## Table of band gap and mean nearest-neighbour distance for crystals of space group Cmmm that contain tellurium

The unnamed code was used with r2SCAN to calculate the band gap and mean nearest-neighbour distance of 12 crystals of space group Cmmm that contain tellurium. The table gives the results.

```json
[
  {"crystal": "La4TeSO4", "band gap (eV)": 2.791, "mean nearest-neighbour distance (Å)": 2.596},
  {"crystal": "MoTeO6", "band gap (eV)": 1.443, "mean nearest-neighbour distance (Å)": 1.890},
  {"crystal": "W2TeO9", "band gap (eV)": 0.991, "mean nearest-neighbour distance (Å)": 1.896},
  {"crystal": "SnPb3Te4", "band gap (eV)": 0.634, "mean nearest-neighbour distance (Å)": 3.231},
  {"crystal": "Bi4TeSO4", "band gap (eV)": 0.614, "mean nearest-neighbour distance (Å)": 2.526},
  {"crystal": "Bi4TeSeO4", "band gap (eV)": 0.463, "mean nearest-neighbour distance (Å)": 2.537},
  {"crystal": "CrIn2TeO8", "band gap (eV)": 0.312, "mean nearest-neighbour distance (Å)": 1.936},
  {"crystal": "InSbTe4", "band gap (eV)": 0.000, "mean nearest-neighbour distance (Å)": 2.942},
  {"crystal": "BiSbTe2O2", "band gap (eV)": 0.000, "mean nearest-neighbour distance (Å)": 2.446},
  {"crystal": "TaTeO", "band gap (eV)": 0.000, "mean nearest-neighbour distance (Å)": 2.306},
  {"crystal": "GaIn3Te4", "band gap (eV)": 0.000, "mean nearest-neighbour distance (Å)": 3.069},
  {"crystal": "Sb4TeSO4", "band gap (eV)": 0.000, "mean nearest-neighbour distance (Å)": 2.449}
]
```

Sorting by the mean nearest-neighbour distance does not sort the band gap in any clear way. Of the crystals listed, 3 contain antimony. Their band gap averages 0.000 eV, against 0.805 eV for the others.